**Survey of bulk modulus, Young's modulus, Poisson's ratio and minimum optical phonon frequency in crystals of three elements**

The table below lists the bulk modulus, Young's modulus, Poisson's ratio and minimum optical phonon frequency of 8 crystals of three elements, all calculated with PBEsol in the unnamed plane-wave code.

| crystal | structure | bulk modulus (GPa) | Young's modulus (GPa) | Poisson's ratio | min. optical phonon at Γ (cm⁻¹) |
|---|---|---|---|---|---|
| Nb2SbC | P6_3/mmc | 189.7 | 213.2 | 0.31 | 85.2 |
| Al2CuIr | Heusler | 185.1 | 139.7 | 0.37 | 119.6 |
| TiCoN2 | P3m1 | 263.9 | 265.7 | 0.33 | 152.0 |
| Na2PdC2 | P-3m1 | 48.8 | 56.8 | 0.31 | 88.7 |
| HfV3C4 | Pm-3m | 291.9 | 495.6 | 0.22 | 176.6 |
| Y6Al2O | Fm-3m | 67.7 | 104.6 | 0.24 | 50.3 |
| SnSiO4 | C222_1 | 10.4 | 31.5 | 0.00 | 59.4 |
| VW2Si6 | C2/m | 216.8 | 411.0 | 0.18 | 166.7 |

We see no clear connection between the bulk modulus and the Poisson's ratio across these crystals. At the top of the range, the Poisson's ratio of Al2CuIr is highest, at 0.37. At the bottom sits SnSiO4, with 0.00.